Calculated mean nearest-neighbour distance, surface energy and density of states near the Fermi level of films with (11-20) faces

The following entries cover 9 films with (11-20) faces. Their mean nearest-neighbour distance, surface energy and density of states near the Fermi level are calculated values, obtained with PBE in CP2K.

```
crystal         crystal structure    film  mean nearest-neighbour distance (Å)  surface energy (J/m²)  DOS within 0.2 eV of the Fermi level (states/eV per atom)
AlB2(11-20)                P6/mmm   7.5 Å                                1.913                    2.1                                                       0.17
Si3Ge2C(11-20)               P3m1   7.3 Å                                2.154                    0.6                                                       0.21
Pb2PF(11-20)                 R-3m   6.2 Å                                2.662                    0.6                                                       0.28
LuSi2(11-20)               P6/mmm  10.2 Å                                2.544                    0.6                                                       0.34
WN(11-20)                 WC type   7.1 Å                                2.132                    1.8                                                       0.62
NbVN2(11-20)                 P3m1   9.3 Å                                1.904                    1.4                                                       0.75
Ti2InC(11-20)            P6_3/mmc   4.7 Å                                2.268                    2.1                                                       0.88
Nb2N(11-20)                 P-31m   5.2 Å                                2.089                    2.8                                                       0.89
TaNbC(11-20)                 P3m1   6.2 Å                                2.113                    3.3                                                       0.92
```

No crystal in the table exceeds the density of states near the Fermi level of TaNbC(11-20), which is 0.92 states/eV per atom, and none falls below that of AlB2(11-20), which is 0.17 states/eV per atom. Crystals with a higher surface energy tend to have a higher density of states near the Fermi level as well, although the relation is not strict.

Compared with LuSi2(11-20), AlB2(11-20) has the higher surface energy (2.1 J/m² against 0.6 J/m²) and yet the lower density of states near the Fermi level (0.17 states/eV per atom against 0.34 states/eV per atom). The 3 crystals that contain niobium have a mean density of states near the Fermi level of 0.85 states/eV per atom, against 0.42 states/eV per atom for the others.